## Calculated mean nearest-neighbour distance and surface energy, films with (100) faces

The following table holds mean nearest-neighbour distance and surface energy of 19 films with (100) faces, as computed with MACE-MPA-0 in MACE.

```
crystal         crystal structure    film  mean nearest-neighbour distance (Å)  surface energy (J/m²)
TiO2(100)                  rutile  11.6 Å                                1.889                  0.596
HfVO4(100)                P-42_1m   9.3 Å                                1.901                  0.745
NiB(100)                     Cmcm   5.8 Å                                1.920                  2.676
VRuN(100)                   I-4m2  10.1 Å                                1.965                  1.351
IrO2(100)                  rutile  11.4 Å                                1.972                  1.751
Sr2HfRuO6(100)               I4/m  11.2 Å                                2.102                  1.162
In3As2N(100)                 Imm2   4.0 Å                                2.273                  0.371
Ni2Si(100)                   Pnma  10.0 Å                                2.319                  1.896
PbSbBrO2(100)                I4mm   3.9 Å                                2.322                  0.257
NiGe(100)                    Pnma   8.0 Å                                2.385                  1.572
CaNi2As2(100)              I4/mmm   6.2 Å                                2.456                  0.925
TiPdSi2(100)               Pmn2_1   5.9 Å                                2.513                  1.293
Al3NiRu2(100)                Cmmm   6.2 Å                                2.543                  2.223
ZrSi(100)                    Pnma  10.4 Å                                2.563                  2.199
WSiGe(100)                   I4mm   8.1 Å                                2.581                  2.258
KMnP(100)                  P4/nmm   7.6 Å                                2.582                  0.598
BaCdPF(100)                P4/nmm   8.7 Å                                2.588                  0.601
PtBi2(100)                 I4/mmm   6.8 Å                                2.810                  0.477
ZrTe(100)                    Pnma   7.4 Å                                2.881                  0.853
```

We find no clear link between the mean nearest-neighbour distance and the surface energy for these crystals. WSiGe(100) matches KMnP(100) closely in mean nearest-neighbour distance (2.581 Å against 2.582 Å) but not in surface energy, where it has 2.258 J/m² against 0.598 J/m².